Here 11 point defects in crystals that contain tin are set side by side by their maximum shift of a host atom and outward shift of the neighbours. Every value was computed with PBE using GPAW 26.7.0.

| crystal | crystal structure | defect | max. shift of a host atom (Å) | mean outward shift of neighbours (Å) |
|---|---|---|---|---|
| Ge7Sn | Pmm2 | Sn-on-Ge antisite (site 1 of 7), cell of 32 atoms | 0.13 | 0.110 |
| GeSn7 | P-43m | Sn vacancy (next to 1 Ge and 3 Sn), cell of 31 atoms | 0.60 | -0.549 |
| Si2Ge3Sn | Imm2 | Si-on-Sn antisite, cell of 30 atoms | 0.18 | -0.177 |
| Si5Ge2Sn | R3m | Ge-on-Sn antisite, cell of 32 atoms | 0.13 | -0.116 |
| Si7Sn | R3m | Sn vacancy, cell of 31 atoms | 0.67 | -0.455 |
| Si5SnC6 | P3m1 | C vacancy (site 3 of 6), cell of 35 atoms | 0.19 | -0.021 |
| SnSb2Te4 | – | Sb-on-Sn antisite, sheet, cell of 28 atoms | 0.04 | -0.034 |
| Si3Ge4Sn | Cm | Si-on-Ge antisite (site 2 of 4), cell of 32 atoms | 0.05 | -0.039 |
| Si3Sn | R3m | Sn-on-Si antisite (next to 3 Si and 1 Sn), cell of 28 atoms | 0.17 | 0.172 |
| Si3GeSnC3 | P3m1 | C vacancy (next to 4 Si), cell of 31 atoms | 1.32 | -0.280 |
| SiGe2Sn | Cm | Sn vacancy (site 3 of 3), cell of 23 atoms | 0.57 | -0.277 |

The outward shift of the neighbours and the maximum shift of a host atom tend to pull in opposite directions: where the outward shift of the neighbours is larger, the maximum shift of a host atom is usually smaller. Not every crystal follows suit. Although the C vacancy in Si5SnC6 exceeds the Ge-on-Sn antisite in Si5Ge2Sn in outward shift of the neighbours, with -0.021 Å against -0.116 Å, its maximum shift of a host atom of 0.19 Å is larger than that of the Ge-on-Sn antisite in Si5Ge2Sn, which is 0.13 Å. Also at odds with the trend are the Sn-on-Si antisite in Si3Sn and the Sb-on-Sn antisite in SnSb2Te4. The outward shift of the neighbours of the Sn-on-Si antisite in Si3Sn is larger (0.172 Å against -0.034 Å for the Sb-on-Sn antisite in SnSb2Te4), and yet the Sb-on-Sn antisite in SnSb2Te4 shows a maximum shift of a host atom of 0.04 Å while that of the Sn-on-Si antisite in Si3Sn is 0.17 Å, so it is the Sn-on-Si antisite in Si3Sn whose maximum shift of a host atom is larger. The Sn vacancy in GeSn7 has the smallest outward shift of the neighbours in the table (-0.549 Å), and the Sn-on-Si antisite in Si3Sn the largest (0.172 Å). A near tie in outward shift of the neighbours (-0.280 Å for the C vacancy in Si3GeSnC3, -0.277 Å for the Sn vacancy in SiGe2Sn) does not carry over to the maximum shift of a host atom, which is 1.32 Å for the C vacancy in Si3GeSnC3 and 0.57 Å for the Sn vacancy in SiGe2Sn.